### Table: maximum atomic spin moments for crystals of the NiAs type

For 9 crystals of the NiAs type I calculated the maximum atomic spin moments with WC, using FLEUR, and the following table sets out the results. These values rest on structures that had already been relaxed, using PBEsol rather than the present method. One column differs from the others: the mean atomic mass is given by the formula, not by the calculations.

```
crystal,mean atomic mass (u),max. spin moment of an atom (μB)
MnTe,91.3,3.745
MnBi,132.0,3.418
MnSb,88.3,2.891
CrSe,65.5,2.736
MnAs,64.9,2.499
CoRh,80.9,1.840
VSe,65.0,1.720
FeSb,88.8,1.185
AlCo,43.0,0.515
```

The maximum atomic spin moment ranges from 0.515 μB for AlCo up to 3.745 μB for MnTe. Where the mean atomic mass is higher, the maximum atomic spin moment is mostly larger as well. I would point to FeSb and CrSe as a case that goes against this. Although FeSb has the higher mean atomic mass (88.8 u, compared with 65.5 u), its maximum atomic spin moment (1.185 μB) is smaller than that of CrSe (2.736 μB). The mean atomic mass hardly separates MnSb from FeSb, at 88.3 u and 88.8 u, while the maximum atomic spin moment does, at 2.891 μB and 1.185 μB.